**Table of band gap and elastic constant C11 for crystals that contain cadmium**

Listed here are 10 crystals that contain cadmium with their band gap and elastic constant C11. The values were calculated with PBEsol, using VASP.

```json
[
  {"crystal": "InCdAsTe", "structure": "R3m", "band gap (eV)": 0.0, "C11 (GPa)": 76},
  {"crystal": "Cd6Mo", "structure": "Fm-3m", "band gap (eV)": 0.0, "C11 (GPa)": 120},
  {"crystal": "MgCd2AsP", "structure": "P3m1", "band gap (eV)": 0.2, "C11 (GPa)": 105},
  {"crystal": "MnCdTeSe", "structure": "R3m", "band gap (eV)": 0.3, "C11 (GPa)": 72},
  {"crystal": "Zn2CdTe3", "structure": "P6_3mc", "band gap (eV)": 0.8, "C11 (GPa)": 72},
  {"crystal": "CaCd2P2", "structure": "P-3m1", "band gap (eV)": 0.9, "C11 (GPa)": 128},
  {"crystal": "Zn3CdSe3S", "structure": "R3m", "band gap (eV)": 1.1, "C11 (GPa)": 103},
  {"crystal": "Mg2Cd3Te5", "structure": "I-4m2", "band gap (eV)": 1.3, "C11 (GPa)": 61},
  {"crystal": "Zn3CdSeS3", "structure": "R3m", "band gap (eV)": 1.4, "C11 (GPa)": 114},
  {"crystal": "BaCdF4", "structure": "R-3m", "band gap (eV)": 3.8, "C11 (GPa)": 90}
]
```

The band gap and the elastic constant C11 show no clear relation in this table.